### Effective electron mass, formation energy, density and mean nearest-neighbour distance in a set of crystals of space group P2_1/m

To get a feel for how such data can be read, we start from a table of 9 crystals of space group P2_1/m. Their effective electron mass, formation energy, density and mean nearest-neighbour distance were calculated with PBE in the unnamed code.

| crystal | electron mass (mₑ) | formation energy (eV/atom) | density (g/cm³) | mean nearest-neighbour distance (Å) |
|---|---|---|---|---|
| NaLiSb2Se4 | 0.08 | -0.62 | 4.7 | 2.71 |
| Cs6InAs3 | 0.19 | -0.39 | 4.4 | 3.28 |
| NaBiO2 | 0.45 | -1.23 | 5.7 | 2.20 |
| BeAlGaO4 | 0.41 | -2.46 | 3.6 | 1.73 |
| Sb2Te2S | 0.17 | -0.14 | 5.3 | 2.77 |
| Sb2Te2Se | 0.13 | -0.16 | 5.8 | 2.89 |
| Ba2Cd2BiAsF2 | 0.22 | -1.80 | 6.6 | 2.76 |
| BeAl2O4 | 0.43 | -2.88 | 2.8 | 1.72 |
| SiGeSnN4 | 0.26 | -0.17 | 4.9 | 1.82 |

Of all the crystals listed, NaBiO2 has the largest effective electron mass (0.45 mₑ) and NaLiSb2Se4 the smallest (0.08 mₑ). There is a clear inverse trend between the mean nearest-neighbour distance and the effective electron mass. On the whole, the crystals with a larger mean nearest-neighbour distance show a smaller effective electron mass. An exception can be found in Cs6InAs3 and NaLiSb2Se4. With 3.28 Å, Cs6InAs3 has a larger mean nearest-neighbour distance than NaLiSb2Se4 with 2.71 Å, yet its effective electron mass (0.19 mₑ) is larger than the effective electron mass of NaLiSb2Se4 (0.08 mₑ). The mean effective electron mass is 0.43 mₑ for the 3 crystals that contain oxygen and 0.18 mₑ for the crystals that remain.